**Data set: crystals of space group R-3c that contain oxygen and their lattice parameter c, mean nearest-neighbour distance and Poisson's ratio**

Below are 8 crystals of space group R-3c that contain oxygen. Their lattice parameter c, mean nearest-neighbour distance and Poisson's ratio were computed at the PET-MAD-S 1.6 level with UPET.

<table>
<tr><th>crystal</th><th>c (Å)</th><th>mean nearest-neighbour distance (Å)</th><th>Poisson's ratio</th></tr>
<tr><td>WO3</td><td>13.16</td><td>1.898</td><td>0.088</td></tr>
<tr><td>MgSiO3</td><td>14.61</td><td>1.683</td><td>0.265</td></tr>
<tr><td>TaAgO3</td><td>13.78</td><td>2.073</td><td>0.322</td></tr>
<tr><td>SeO3</td><td>12.20</td><td>1.807</td><td>0.118</td></tr>
<tr><td>SO3</td><td>11.33</td><td>1.670</td><td>0.101</td></tr>
<tr><td>MgGeO3</td><td>14.36</td><td>1.786</td><td>0.248</td></tr>
<tr><td>TeO3</td><td>13.16</td><td>1.932</td><td>0.135</td></tr>
<tr><td>Al2O3</td><td>12.99</td><td>1.857</td><td>0.230</td></tr>
</table>

The Poisson's ratio and the lattice parameter c go roughly hand in hand here. A higher Poisson's ratio generally comes with a larger lattice parameter c. An example against the trend is SeO3 compared with WO3. With 0.118 against 0.088, SeO3 has the higher Poisson's ratio. Its lattice parameter c, however, is smaller: 12.20 Å against 13.16 Å. The Poisson's ratio ranges from 0.088 for WO3 to 0.322 for TaAgO3. So TaAgO3 has the highest value, and WO3 has the lowest. Look at SO3 0.101, SeO3 0.118, TeO3 0.135. The crystals differ only in one element, which descends its group. The Poisson's ratio increases throughout.